The values of volume per atom and elastic constant C11 in the table come from PBEsol calculations in GPAW 26.7.0 on 12 crystals of space group Fm-3m.

```json
[
  {"crystal": "Cs3Bi", "volume per atom (Å³)": 48.501, "C11 (GPa)": 12.62},
  {"crystal": "Cs2TeCl6", "volume per atom (Å³)": 31.293, "C11 (GPa)": 18.23},
  {"crystal": "Cs2RuCl6", "volume per atom (Å³)": 28.527, "C11 (GPa)": 19.20},
  {"crystal": "Cs2CrF6", "volume per atom (Å³)": 19.473, "C11 (GPa)": 23.54},
  {"crystal": "Li3Cd", "volume per atom (Å³)": 17.834, "C11 (GPa)": 27.86},
  {"crystal": "Rb2MnF6", "volume per atom (Å³)": 16.842, "C11 (GPa)": 29.87},
  {"crystal": "Li8I7Cl", "volume per atom (Å³)": 24.807, "C11 (GPa)": 38.36},
  {"crystal": "Rb2NaYCl6", "volume per atom (Å³)": 29.311, "C11 (GPa)": 47.32},
  {"crystal": "LaMg3", "volume per atom (Å³)": 25.554, "C11 (GPa)": 62.52},
  {"crystal": "K2NaInF6", "volume per atom (Å³)": 15.760, "C11 (GPa)": 90.10},
  {"crystal": "Sr2ZnTeO6", "volume per atom (Å³)": 12.462, "C11 (GPa)": 224.75},
  {"crystal": "Sr2InPO6", "volume per atom (Å³)": 11.415, "C11 (GPa)": 309.05}
]
```

The volume per atom ranges from 11.415 Å³ for Sr2InPO6 to 48.501 Å³ for Cs3Bi. Where the elastic constant C11 is higher, the volume per atom is usually smaller. An exception is Rb2NaYCl6, whose elastic constant C11 of 47.32 GPa is higher than that of Cs2CrF6 (23.54 GPa), while its volume per atom, 29.311 Å³, is larger than that of Cs2CrF6, 19.473 Å³. For the 4 crystals that contain caesium, the mean volume per atom is 31.948 Å³, while the remaining crystals average 19.248 Å³.